This entry collects density of states near the Fermi level and formation energy for 13 crystals that contain zirconium. The values come from PBEsol calculations carried out in VASP.

| crystal | DOS within 0.2 eV of the Fermi level (states/eV per atom) | formation energy (eV/atom) |
|---|---|---|
| ZrTi3 (P6_3/mmc) | 1.2 | 0.03 |
| ZrCoH2 (Cmmm) | 0.5 | −0.40 |
| ZrNiGe2 (Pmn2_1) | 0.4 | −0.52 |
| Zr2NiPtSi4 (Pm) | 0.5 | −0.58 |
| CaZrNi4Ge4 (C2/m) | 0.7 | −0.59 |
| ZrGe2 (Fddd) | 0.3 | −0.64 |
| Zr4ZnGeC2 (P-6m2) | 0.6 | −0.73 |
| ZrTa4C5 (C2/m) | 0.3 | −0.74 |
| Zr2Hf3B4N (R3m) | 0.4 | −0.77 |
| ZrHf2Ti2N5 (Imm2) | 0.3 | −1.94 |
| CaZrRuPbO6 (F-43m) | 0.3 | −2.18 |
| ZrNbPb2O6 (R3m) | 0.4 | −2.31 |
| Sr2ZrMoO6 (P4/mmm) | 0.3 | −2.92 |

As a rule, though not always, a higher density of states near the Fermi level comes with a higher formation energy. The tendency does not hold for Zr4ZnGeC2 and ZrNiGe2. Although Zr4ZnGeC2 has a higher density of states near the Fermi level (0.6 states/eV per atom, against 0.4 states/eV per atom for ZrNiGe2), its formation energy of −0.73 eV/atom is lower than the −0.52 eV/atom of ZrNiGe2. ZrNbPb2O6 and ZrGe2 also run against the trend: ZrNbPb2O6 has the higher density of states near the Fermi level (0.4 states/eV per atom against 0.3 states/eV per atom), yet its formation energy of −2.31 eV/atom is lower than that of ZrGe2 (−0.64 eV/atom).